## Table of distance to the site's neighbours, density of states near the Fermi level and maximum atomic spin moment: point defects in crystals that contain titanium

Below are the distance to the site's neighbours, density of states near the Fermi level and maximum atomic spin moment for 16 point defects in crystals that contain titanium. All values are my own calculations, done with PBE in the unnamed plane-wave code.

| crystal | crystal structure | defect | mean distance to neighbours (Å) | DOS within 0.4 eV of the Fermi level (states/eV per atom) | max. spin moment of an atom (μB) |
|---|---|---|---|---|---|
| MgTiSnTe4 | – | Au-doped, sheet, cell of 28 atoms | 2.832 | 0.55 | 0.29 |
| TiRuO4 | Cmmm | Ta-doped, cell of 24 atoms | 1.999 | 0.51 | 0.67 |
| TiAlO3 | R-3 | Pb-doped, cell of 40 atoms | 2.428 | 0.26 | 0.61 |
| Ti3Cr2N5 | R-3m | 6.67% C | 2.104 | 0.45 | 2.17 |
| TiMnP2 | P-3m1 | 12.5% Se | 2.548 | 0.72 | 2.40 |
| TiTaO4 | I4_1md | 16.7% Mn | 2.134 | 0.35 | 3.93 |
| Ti2MnFe | P4/mmm | Au-doped, +1.5% biaxial strain in the (001) plane, cell of 32 atoms | 2.705 | 0.69 | 0.68 |
| TiNbCo4 | F-43m | Al-doped, cell of 24 atoms | 2.388 | 1.46 | 0.15 |
| Ti2FeCo | P4/mmm | 12.5% Mn | 2.552 | 0.67 | 0.83 |
| HfTiSi2 | Pmc2_1 | Mn-doped, cell of 32 atoms | 2.671 | 0.41 | 2.90 |
| HfTi2WO8 | Cmm2 | Sc-doped, cell of 24 atoms | 2.122 | 0.33 | 0.45 |
| Ti4Co7Ge6 | Im-3m | 14.3% Au | 2.549 | 0.77 | 0.63 |
| TiTaV2C4 | P2/c | 12.5% Cr | 2.112 | 0.43 | 1.27 |
| TiAu4 | I4/m | Mn-doped, cell of 30 atoms | 2.898 | 0.44 | 4.14 |
| ZrTi2N3 | I4/mmm | V-doped, cell of 30 atoms | 2.191 | 0.43 | 0.70 |
| TiTaAl4 | Amm2 | Fe-doped, cell of 36 atoms | 2.797 | 0.44 | 1.94 |

In this set, knowing the density of states near the Fermi level of a crystal tells me little about its maximum atomic spin moment. Among the entries, 3 crystals contain cobalt. Their mean maximum atomic spin moment is 0.54 μB, while the others average 1.70 μB. I get the largest maximum atomic spin moment for Mn-doped TiAu4, at 4.14 μB, and the smallest maximum atomic spin moment for Al-doped TiNbCo4, at 0.15 μB.